Calculated formation energy, shear modulus and Debye temperature of crystals of three elements

The table lists the formation energy, shear modulus and Debye temperature of 14 crystals of three elements, which we calculate with MACE-MPA-0 in MACE. The mean atomic mass is fixed by the formula and needs no calculation.

```
crystal,structure,formation energy (eV/atom),shear modulus (GPa),elastic Debye temperature (K),mean atomic mass (u)
LuSc3S4,Pm-3m,-1.8692,56,423.14,54.76
Y2Te2S,P-6m2,-1.4994,16,193.49,93.01
SrMgTe2,P4/mmm,-1.1867,23,232.00,91.78
Zr3TaSi4,Pm,-0.8167,105,500.46,70.87
Ni3PdSi4,R3,-0.4132,51,401.52,49.35
GeSnS4,I-4,-0.3278,11,202.35,53.26
GaIn3P4,Pmm2,-0.2669,31,301.38,67.26
MnCoPd6,P4/mmm,-0.0971,61,328.39,94.05
AgTeSe2,I4/mmm,-0.0167,23,212.07,98.35
Mn5Fe3Co4,Pmmm,0.0338,85,466.37,56.50
CrFeNi2,Pmmm,0.0344,104,522.42,56.31
FeNi4Pd,P-3m1,0.0538,79,427.45,66.17
CoRuH3,Cmcm,0.1537,39,396.01,32.61
HfCo2Cu,P3m1,0.2671,23,204.26,89.98
```

With 105 GPa, Zr3TaSi4 tops the table in shear modulus, and GeSnS4 comes last with 11 GPa. The Debye temperature mostly increases along with the shear modulus: a higher shear modulus usually comes with a higher Debye temperature.

MnCoPd6 departs from this trend: its shear modulus is higher than that of Ni3PdSi4 (61 GPa against 51 GPa), yet its Debye temperature is lower (328.39 K against 401.52 K). The mean shear modulus is 89 GPa among the 3 crystals that contain iron and 40 GPa among the others.